Data on crystals that contain tellurium: formation energy and maximum zone-centre phonon frequency without LO shift

Each of the 13 crystals that contain tellurium below appears with its formation energy and maximum zone-centre phonon frequency without LO shift, computed with MACE-MPA-0 in MACE. A calculated result does not mean that a crystal can be made. Some entries here exist only on paper.

\begin{tabular}{lrrr}
\hline
crystal & structure & formation energy (eV/atom) & max. phonon at Γ, no LO shift (cm⁻¹) \\
\hline
CuGe3TeSe3 & P4/mmm & -0.11 & 122.77 \\
GdTlTeSe & R3m & -1.25 & 134.80 \\
Cd2TeS & P4/mmm & -0.33 & 151.00 \\
Ba2Sn2Te3Se3 & P-6m2 & -0.83 & 172.52 \\
MgPb2TeSe2 & Imm2 & -0.66 & 201.09 \\
ScCuTe2 & P3m1 & -0.79 & 213.86 \\
Cd2Sn2TeSeS2 & Pmm2 & -0.39 & 220.75 \\
Rb2NiTe2 & Immm & -0.67 & 223.25 \\
Cd4SnTeS4 & R3m & -0.43 & 235.05 \\
Zn2CdTe2S & Cm & -0.54 & 260.47 \\
TaAu3Te2S2 & Cmm2 & -0.30 & 325.46 \\
Zn3TeO2 & Imm2 & -1.02 & 376.31 \\
Bi4TeSeO4 & Cmmm & -1.06 & 454.51 \\
\hline
\end{tabular}

Among these crystals, the highest formation energy belongs to CuGe3TeSe3, at −0.11 eV/atom, and the lowest to GdTlTeSe, at −1.25 eV/atom. The maximum zone-centre phonon frequency without LO shift and the formation energy show no clear relation in this table. Split by whether they contain sulfur, the crystals give mean values of formation energy of −0.40 eV/atom for the 5 that do and −0.80 eV/atom for those that do not.